We worked through 18 films with (11-20) faces in GPAW, computing the band gap and surface energy of each with LDA, and the results went into the table below.

| crystal | crystal structure | film | band gap (eV) | surface energy (J/m²) |
|---|---|---|---|---|
| Na2BrCl(11-20) | R-3m | 15.9 Å | 3.9 | 0.39 |
| SrHfN2(11-20) | R-3m | 6.6 Å | 0.9 | 1.70 |
| Y3C2Br(11-20) | P-3m1 | 3.6 Å | 0.0 | 1.32 |
| MgZn3O4(11-20) | P3m1 | 6.4 Å | 1.8 | 1.31 |
| Ge3C(11-20) | P3m1 | 7.2 Å | 0.5 | 0.67 |
| MgB2(11-20) | P6/mmm | 9.1 Å | 0.0 | 2.74 |
| Zn2AsBr(11-20) | R3m | 10.1 Å | 0.7 | 0.34 |
| TiS(11-20) | WC type | 6.4 Å | 0.0 | 2.11 |
| PtBi(11-20) | NiAs type | 6.5 Å | 0.0 | 0.94 |
| Co2Pd(11-20) | CdI2 type | 3.8 Å | 0.0 | 2.55 |
| NaYF4(11-20) | R-3m | 3.8 Å | 6.5 | 0.54 |
| RbScO2(11-20) | R-3m | 8.0 Å | 2.4 | 1.08 |
| WMoN2(11-20) | P3m1 | 7.0 Å | 0.0 | 2.92 |
| InAs(11-20) | wurtzite | 4.3 Å | 1.7 | 0.52 |
| NbAlN2(11-20) | R-3m | 7.2 Å | 0.0 | 3.24 |
| YTaC2(11-20) | R-3m | 8.1 Å | 0.0 | 2.88 |
| GaInSbAs(11-20) | R3m | 8.5 Å | 0.8 | 0.48 |
| LiBSe2(11-20) | P3m1 | 7.0 Å | 1.3 | −0.06 |

On the whole, surface energy and band gap pulled in opposite directions here. Where the surface energy was higher, the band gap was mostly smaller. An exception we marked was RbScO2(11-20). Its surface energy of 1.08 J/m² was higher than the 0.34 J/m² of Zn2AsBr(11-20), but its band gap of 2.4 eV came out larger than the 0.7 eV of Zn2AsBr(11-20). We grouped together the 3 crystals that contain nitrogen. Their surface energy averaged 2.62 J/m², while the other crystals averaged 1.19 J/m².